## Calculated volume per atom and density of crystals that contain platinum

For 17 crystals that contain platinum, the table gives the volume per atom and density as calculated with LDA in GPAW 26.7.0. Mean atomic masses are obtained from the formulas, independently of any calculation.

```
crystal       structure  volume per atom (Å³)  mean atomic mass (u)  density (g/cm³)
LuYPt2Sb2         P-4m2                  22.2                   150             11.2
AgPtPb             Imma                  19.1                   170             14.8
Pt3Se4S2             Cm                  18.3                   107              9.7
ZrPt          CsCl type                  17.8                   143             13.4
In2CuAgPt4       P4/mmm                  15.3                   148             16.0
PdPt3Si2Ge2          Pm                  15.2                   112             12.2
PtSiSnC             R3m                  14.8                    88              9.9
NbPtSi             Pnma                  14.7                   105             11.9
TaPtSi             Pnma                  14.7                   135             15.3
Pd5PtGe3           Amm2                  14.4                   105             12.1
Pt2MoSi3         Pmc2_1                  14.3                    95             11.0
Pt3Ru        Cu3Au type                  14.3                   172             19.9
PtRu          CsCl type                  14.2                   148             17.3
TiAlCuPt          F-43m                  13.7                    83             10.1
Ga2PtRu          P4/mmm                  13.6                   109             13.3
SrPtTeO6           P312                  13.6                    56              6.9
Ni3Pt        Cu3Au type                  11.3                    93             13.6
```

- The density ranges from 6.9 g/cm³ for SrPtTeO6 to 19.9 g/cm³ for Pt3Ru.
- The density and the mean atomic mass tend to rise together.
- Compare Ni3Pt with LuYPt2Sb2: the density is 13.6 g/cm³ and 11.2 g/cm³, so Ni3Pt has the higher density. The mean atomic mass of Ni3Pt (93 u) is nevertheless lower than that of LuYPt2Sb2 (150 u).
- LuYPt2Sb2 has heavier atoms than Ni3Pt and is nevertheless less dense. Its atoms take up more room, 22.2 Å³ per atom compared with 11.3 Å³, and since density is mean atomic mass over volume per atom, this is what makes LuYPt2Sb2 the less dense crystal.
- Pt2MoSi3 and Pt3Se4S2 deviate too: the higher density belongs to Pt2MoSi3 (11.0 g/cm³, against 9.7 g/cm³ for Pt3Se4S2), but so does the lower mean atomic mass (95 u, against 107 u).
- Why is Pt3Se4S2 less dense than Pt2MoSi3 despite its heavier atoms? Its volume per atom is 18.3 Å³, that of Pt2MoSi3 is 14.3 Å³. As density is the ratio of mean atomic mass to volume per atom, the larger volume per atom of Pt3Se4S2 explains the result.
- ZrPt and Ni3Pt have nearly the same density (13.4 g/cm³ and 13.6 g/cm³) but clearly different values of mean atomic mass (143 u and 93 u).